Crystals that contain manganese and their density and net spin moment per atom

The table lists the density and net spin moment per atom of 12 crystals that contain manganese, as calculated with PBEsol in Quantum ESPRESSO. These results do not indicate whether every crystal listed can be made, and some of the crystals exist only on paper.

```
crystal       structure  density (g/cm³)  net moment per atom (μB)
MnAs2O6           P-31m            5.254                      0.56
MnFe5Co2NiPt         Pm           10.180                      1.99
Rb2MnAgF6         Fm-3m            4.716                      0.40
VMnCuF6          P4_2nm            4.291                      0.78
MnFe2Ni6Pt3        Pmm2           12.741                      1.19
Li2MnO3            C2/m            3.988                      0.50
MnCoAs           P4/nmm            8.279                      1.04
Mn3In2Ru3C2        P4mm            9.414                      0.71
MnCo2Ge         Heusler            9.054                      1.25
MnFeNiPt           P4mm           12.057                      1.82
MnCoAgGe          F-43m            9.059                      1.04
Mn2Ni5Pt           Pmmm           10.861                      1.16
```

- Values of net spin moment per atom extend from 0.40 μB, calculated for Rb2MnAgF6, up to 1.99 μB, calculated for MnFe5Co2NiPt.
- As a rule, crystals whose net spin moment per atom is larger also have a higher density.
- The tendency is not followed by MnFe5Co2NiPt and MnFe2Ni6Pt3. Although the net spin moment per atom of MnFe5Co2NiPt is larger (1.99 μB against 1.19 μB), its density is lower than that of MnFe2Ni6Pt3 (10.180 g/cm³ against 12.741 g/cm³).